This report covers 6 point defects in crystals that contain oxygen. Their maximum atomic spin moment and gap between filled and empty levels were obtained from PBEsol calculations carried out with VASP 6.6.1. We did not relax the structures with the same method. They had been relaxed with r2SCAN before these calculations.

```
crystal    crystal structure                        defect  max. spin moment of an atom (μB)  gap between filled and empty levels (eV)
Mg2SiSnO6                 R3    Al-doped, cell of 70 atoms                              0.04                                       0.0
AgReO4                I4_1/a  Ag vacancy, cell of 47 atoms                              0.11                                       0.0
MgCo2O4               spinel  Co vacancy, cell of 27 atoms                              0.41                                       0.1
HfO2                I4_1/amd  Hf vacancy, cell of 29 atoms                              0.55                                       0.3
BaSrHf2O6               Cmmm                        25% Fe                              3.27                                       0.0
Si2GeO6                   C2    Bi-doped, cell of 36 atoms                              0.28                                       0.4
```

Taken side by side, the gap between filled and empty levels and the maximum atomic spin moment of these crystals scatter without a clear pattern.